**Comparing effective hole masses among crystals of four elements**

The table below lists the calculated effective hole masses of 13 crystals of four elements, obtained with LDA in VASP 6.6.1. The geometries were taken from an earlier relaxation carried out with PBE. Note on the columns: the mean atomic mass is derived from the formula, not from the calculations.

| crystal | structure | hole mass (mₑ) | mean atomic mass (u) |
|---|---|---|---|
| Cs4Ag2BiSb | Amm2 | 1.3 | 134.76 |
| Cs2SnI3Cl3 | Fmm2 | 0.8 | 96.84 |
| ZnPbSeS | R3m | 1.2 | 95.90 |
| Cs2LiSbBr6 | Amm2 | 1.5 | 87.39 |
| ZrTi2Pb3O9 | P4mm | 0.6 | 63.50 |
| Zn3CdSeS3 | Cm | 0.3 | 60.46 |
| Al3GaB2As6 | Cm | 0.2 | 51.82 |
| La5Y3H8O8 | P-4m2 | 0.9 | 45.72 |
| Ge2CSO | Cc | 1.7 | 41.07 |
| Ba2CaTi3O9 | P4/mmm | 1.7 | 40.16 |
| ZrHfSi2O8 | Cmm2 | 2.2 | 37.82 |
| CaHfAl2O6 | R32 | 0.9 | 36.85 |
| Zn2SiGeN4 | Pc | 0.7 | 35.94 |

The mean atomic mass does not follow the effective hole mass in any clear way across this set. Of all entries, ZrHfSi2O8 shows the largest effective hole mass, 2.2 mₑ, and Al3GaB2As6 the smallest, 0.2 mₑ.